Crystals of space group Fm-3m compared by density of states near the Fermi level and maximum atomic spin moment

The table lists density of states near the Fermi level and maximum atomic spin moment for 9 crystals of space group Fm-3m, all computed with r2SCAN in the unnamed code. The crystal structures used here were relaxed with PBE first.

\begin{tabular}{lrr}
\hline
crystal & DOS within 0.2 eV of the Fermi level (states/eV per atom) & max. spin moment of an atom (μB) \\
\hline
La2TiCoO6 & 0.5 & 2.6 \\
Fe8CN & 0.6 & 3.1 \\
Fe3Si & 0.7 & 2.6 \\
Sr2MgReO6 & 0.3 & 0.5 \\
CoCu3 & 0.4 & 1.9 \\
Ni8CN & 1.3 & 0.8 \\
La2CoSnO6 & 0.6 & 2.5 \\
Cs2MoCl6 & 0.8 & 1.4 \\
Cs2ZnMoF6 & 0.8 & 1.1 \\
\hline
\end{tabular}

The maximum atomic spin moment ranges from 0.5 μB for Sr2MgReO6 to 3.1 μB for Fe8CN. Sorting by the maximum atomic spin moment does not sort the density of states near the Fermi level in any clear way.